Formation energy and volume per atom for a set of crystals that contain sulfur

Calculations with SevenNet-l3i5, carried out in SevenNet, give the formation energy and volume per atom of the 19 crystals that contain sulfur listed below. The mean atomic mass in the table is not a result of the calculations but follows from the formula.

| crystal | structure | formation energy (eV/atom) | volume per atom (Å³) | mean atomic mass (u) |
|---|---|---|---|---|
| Ge2Bi2Te4S | Cm | −0.13 | 33.6 | 122.85 |
| KS3Br | R3m | −0.29 | 33.4 | 43.04 |
| Pb4TeSe2S | P4mm | −0.50 | 31.1 | 143.30 |
| Pb5Te2S3 | R-3m | −0.48 | 30.2 | 138.74 |
| K2Sr8Si3S5 | Fmm2 | −1.02 | 29.8 | 56.87 |
| Pb6Se5S | P2/m | −0.56 | 29.6 | 139.18 |
| Cd2SeS | P3m1 | −0.63 | 28.1 | 83.96 |
| SnPb3S4 | Cmmm | −0.51 | 26.6 | 108.57 |
| TiSn3Se2S6 | C2 | −0.57 | 24.5 | 62.86 |
| Na3SbS4 | I-43m | −0.77 | 23.6 | 39.87 |
| La2S2O | Pnma | −2.69 | 23.3 | 71.59 |
| BaTiS3 | Amm2 | −1.64 | 22.7 | 56.28 |
| Nb3S4 | P6_3/m | −1.11 | 19.8 | 58.14 |
| NaLiS2 | P3m1 | −0.85 | 19.7 | 23.51 |
| ZrAgS2 | R3m | −0.93 | 19.6 | 65.80 |
| AlWS4 | Cmmm | −0.52 | 19.4 | 56.51 |
| ScMn3S4 | R-3m | −0.87 | 16.9 | 42.25 |
| Al2CuS2O2 | Imma | −1.44 | 12.9 | 30.52 |
| Mg3SO2 | P-3m1 | −2.05 | 12.5 | 22.83 |

Ge2Bi2Te4S has the largest volume per atom in the table, 33.6 Å³, and Mg3SO2 the smallest volume per atom, 12.5 Å³. On the whole, a larger volume per atom goes with a higher formation energy in this table. Compared with AlWS4, K2Sr8Si3S5 has the larger volume per atom (29.8 Å³ against 19.4 Å³). Even so, its formation energy is lower: −1.02 eV/atom against −0.52 eV/atom. Likewise, La2S2O has a larger volume per atom than ScMn3S4 (23.3 Å³ versus 16.9 Å³), while its formation energy is lower, with −2.69 eV/atom for La2S2O against −0.87 eV/atom for ScMn3S4. Averaged over the 3 crystals that contain oxygen, the volume per atom is 16.2 Å³. For the remaining crystals the mean is 25.5 Å³.